**Results for crystals that contain oxygen: effective hole mass and formation energy**

Listed are 12 crystals that contain oxygen with their effective hole mass and formation energy, each calculated with vdW-DF-cx in SIESTA 5.4.2.

| crystal | hole mass (mₑ) | formation energy (eV/atom) |
|---|---|---|
| TaSn2BiO6 (R-3) | 0.55 | −1.9725 |
| ZrHfPb2O6 (I4mm) | 0.56 | −2.8023 |
| La3YI4O4 (I4mm) | 0.70 | −3.0969 |
| BiSbO4 (Cmmm) | 0.70 | −1.2161 |
| LiLa4AuO8 (Cmmm) | 1.18 | −2.8309 |
| SiGeO4 (Cmmm) | 1.27 | −2.2135 |
| Li3Al2GaO6 (C2/m) | 1.41 | −2.6500 |
| TiO2 (I4_1/amd) | 1.41 | −3.3217 |
| HfGeSn2O8 (Immm) | 1.69 | −2.2233 |
| BaCa3Pd2O6 (C2) | 1.88 | −2.3217 |
| GeC2O6 (C2) | 2.04 | −1.1648 |
| ZrHfTiSiO8 (Pmm2) | 2.10 | −3.2353 |

In this table, the formation energy and the effective hole mass show no clear connection. Some of these crystals exist only on paper, and calculations of this kind cannot show whether all of them can be made.